Here we collect calculated density of states near the Fermi level, volume per atom and density for 12 crystals that contain iron. The calculations used PBE and were run in VASP. The mean atomic mass in the table is not a result of the calculations. It follows directly from the formula. One should expect slightly too large volumes from PBE, and therefore slightly too low densities.

```
crystal	DOS within 0.2 eV of the Fermi level (states/eV per atom)	mean atomic mass (u)	volume per atom (Å³)	density (g/cm³)
Fe2CuAuAs2 (P-4m2)	0.914	87	15.19	9.5
CeFeCoP2 (I-4m2)	1.254	63	15.02	7.0
Fe2CuAuP2 (P-4m2)	0.865	72	13.93	8.6
TiFeSn (half-Heusler)	0.991	74	18.31	6.7
Sc4AlInFe2 (Pmmm)	0.374	54	18.12	5.0
GdGa2Fe (Cmmm)	0.808	88	19.08	7.7
FeB (I4_1/amd)	0.676	33	8.02	6.9
TiFeSb (half-Heusler)	0.957	75	17.63	7.1
Fe3Co2Pt (P4/mmm)	0.736	80	12.32	10.8
MnFeNi3Pd3 (P-4m2)	0.686	76	13.14	9.6
Fe3Re (P6_3/mmc)	1.032	88	11.32	13.0
FeN (rock salt)	1.284	35	8.40	6.9
```

We see no clear trend connecting the density of states near the Fermi level to the volume per atom here.